Band gaps of crystals that contain vanadium

This table contains 7 crystals that contain vanadium with their band gaps, calculated with HSE06 in VASP. Input structures: relaxed with PBE. Mean atomic masses are obtained from the formulas and are independent of the calculations.

| crystal | structure | mean atomic mass (u) | band gap (eV) |
|---|---|---|---|
| VHI | P6_3/mmc | 59.6 | 0.00 |
| VAg3O4 | C2/c | 54.8 | 2.17 |
| VAlAg4O6 | F222 | 50.4 | 1.15 |
| TaVO5 | P2_1/m | 44.6 | 3.00 |
| BaNb2V2O11 | R-3m | 37.6 | 3.49 |
| NbV3O10 | Amm2 | 29.0 | 2.91 |
| Li3VO4 | Pmn2_1 | 17.0 | 5.59 |

A higher mean atomic mass mostly goes with a smaller band gap. VAg3O4 departs from the tendency relative to VAlAg4O6: mean atomic mass 54.8 u against 50.4 u, band gap 2.17 eV against 1.15 eV. Its band gap is thus larger although its mean atomic mass is higher. Of all entries, Li3VO4 has the largest band gap, at 5.59 eV, and VHI the smallest, at 0.00 eV.